Calculated volume per atom and maximum atomic spin moment across crystals that contain hafnium

The table below lists the volume per atom and maximum atomic spin moment of 16 crystals that contain hafnium, all calculated with PBE in VASP. These calculations do not show whether all of these crystals can actually be made, and some of them exist only on paper.

| crystal | volume per atom (Å³) | max. spin moment of an atom (μB) |
|---|---|---|
| Hf10CoBi4Sb (I422) | 21.9 | 0.81 |
| Hf3V2In4Ru2 (Pbam) | 18.8 | 0.00 |
| ZrHf3Co2 (Fd-3m) | 18.3 | 0.00 |
| HfNiSb (Pnma) | 17.7 | 0.00 |
| Hf3V6W4As (P6_3/mmc) | 17.3 | 0.00 |
| Hf3Mn2Cr (Fd-3m) | 16.5 | 1.19 |
| HfCrAl (Pm) | 16.2 | 1.85 |
| ZrHfMnSi4 (Cmcm) | 16.0 | 2.00 |
| HfCoSi2 (Immm) | 14.0 | 0.00 |
| HfFe4As2 (P4_2/mnm) | 13.5 | 1.75 |
| Hf6Co16Si7 (Fm-3m) | 12.5 | 0.00 |
| HfFeCo3Ni3 (P4mm) | 12.1 | 2.84 |
| HfCr2Ni9 (I4/mmm) | 11.7 | 1.75 |
| Hf7Fe3B2C6 (P6/mmm) | 11.4 | 1.77 |
| Hf3CrN4 (Pm-3m) | 11.2 | 3.03 |
| Hf2CrN3 (I4/mmm) | 11.0 | 2.62 |

Compare Hf7Fe3B2C6 and Hf3CrN4: almost equal in volume per atom (11.4 Å³ and 11.2 Å³), they part ways in maximum atomic spin moment (1.77 μB and 3.03 μB). The table shows an opposing tendency: a larger volume per atom usually goes with a smaller maximum atomic spin moment. Compare Hf3Mn2Cr with Hf6Co16Si7. The volume per atom is larger for Hf3Mn2Cr, 16.5 Å³ against 12.5 Å³, and still the maximum atomic spin moment of Hf3Mn2Cr is larger: 1.19 μB against 0.00 μB. The 5 crystals that contain chromium have a mean maximum atomic spin moment of 2.09 μB, while the others average 0.83 μB.